All the values in the table below come from calculations, not measurements: SevenNet-0 in SevenNet 0.13.0 was used to work out the transverse speed of sound, formation energy and minimum optical phonon frequency of 21 crystals that contain zirconium.

```
crystal              transverse speed of sound (km/s)  formation energy (eV/atom)  min. optical phonon at Γ (cm⁻¹)
Zr2VRu3Si3 (Amm2)                               2.484                       -0.81                            97.43
ZrTi2TaO8 (Cmm2)                                3.695                       -3.06                            82.48
ZrNbV2N4 (P4/mmm)                               2.818                       -1.08                           -52.90
ZrNbO4 (Pmmm)                                   3.302                       -2.86                            27.72
LuZrHf2 (Pmm2)                                  0.978                        0.06                            38.87
ZrTaW2 (P2/m)                                   1.080                        0.04                            50.00
Ba3ZrHf2O9 (P4/mmm)                             3.572                       -3.37                            63.82
Zr3WSi2Ge2 (Pm)                                 2.146                       -0.62                            67.82
ZrHf5C2 (C2)                                    1.615                       -0.53                            51.81
ZrHfC2O8 (I-4m2)                                3.537                       -2.31                           142.88
ZrVN2 (P-6m2)                                   3.671                       -1.22                           112.67
Zr2HfWSi4 (Pm)                                  2.500                       -0.71                            89.08
ZrWN2 (P3m1)                                    2.937                       -0.78                            33.62
ZrHfCO (P4/mmm)                                 3.263                       -1.68                           114.45
ZrGeSn2O8 (Cmm2)                                3.828                       -2.05                           109.64
BaZrNi2Sb2 (R3m)                                1.826                       -0.71                            55.52
Ba2SrZr3O9 (Pmm2)                               3.749                       -3.25                            43.63
ZrHfGe2O6 (R3m)                                 2.536                       -2.50                            71.49
ZrAlC2 (R-3m)                                   4.573                       -0.16                           207.14
ZrTaC (R3m)                                     2.264                       -0.64                           140.73
ZrHf2NbN4 (P4/mmm)                              2.954                       -1.57                           -66.35
```

The highest formation energy in this table is that of LuZrHf2, 0.06 eV/atom, while the lowest is that of Ba3ZrHf2O9, -3.37 eV/atom. In most cases, a crystal whose transverse speed of sound is higher has a lower formation energy. Compare ZrAlC2 with ZrHfGe2O6. Although ZrAlC2 has the higher transverse speed of sound of the two (4.573 km/s and 2.536 km/s), its formation energy of -0.16 eV/atom is higher than the -2.50 eV/atom of ZrHfGe2O6. Two crystals can share nearly the same transverse speed of sound and still differ in formation energy: Zr2HfWSi4 has 2.500 km/s and -0.71 eV/atom, while ZrHfGe2O6 has 2.536 km/s and -2.50 eV/atom. The mean formation energy is -2.63 eV/atom for the 8 crystals that contain oxygen, and -0.67 eV/atom for those that do not.

The phonon frequencies are given in the table, and negative entries deserve a closer look. Each one stands for an imaginary frequency, and the presence of such a frequency means the structure is not stable in this form. Bear in mind that these calculations cannot show whether every one of these crystals can be made. Some of them exist only on paper.